Calculated values of effective hole mass and minimum direct gap for crystals of space group P3m1

The following table collects the calculated effective hole mass and minimum direct gap of 8 crystals of space group P3m1. The calculations were carried out in FLEUR MaX-R8.1 at the LDA level. The structures used here are those obtained earlier by relaxation with PBE+D3(BJ). The mean atomic mass is determined by the formula alone and requires no calculation.

```
crystal	hole mass (mₑ)	mean atomic mass (u)	minimum direct gap (eV)
Hf2SeS3	0.27	89	1.21
YAlO3	1.30	33	2.98
Mg2IBr3	0.56	69	2.73
CdPbI4	0.94	138	2.01
Sn3Se5S	0.55	87	0.65
CuSbPCl	0.61	63	0.78
ZrPI	0.89	83	1.60
LaAlTe3	0.51	110	0.46
```

With respect to the effective hole mass, the extremes are YAlO3 at 1.30 mₑ and Hf2SeS3 at 0.27 mₑ. Crystals with a larger effective hole mass tend to have a larger minimum direct gap as well. An exception is Sn3Se5S compared with Hf2SeS3. Although Sn3Se5S has the larger effective hole mass, 0.55 mₑ against 0.27 mₑ, its minimum direct gap of 0.65 eV is smaller than the 1.21 eV of Hf2SeS3. Although the effective hole mass of Mg2IBr3 (0.56 mₑ) is close to that of Sn3Se5S (0.55 mₑ), their minimum direct gap differs markedly: 2.73 eV against 0.65 eV.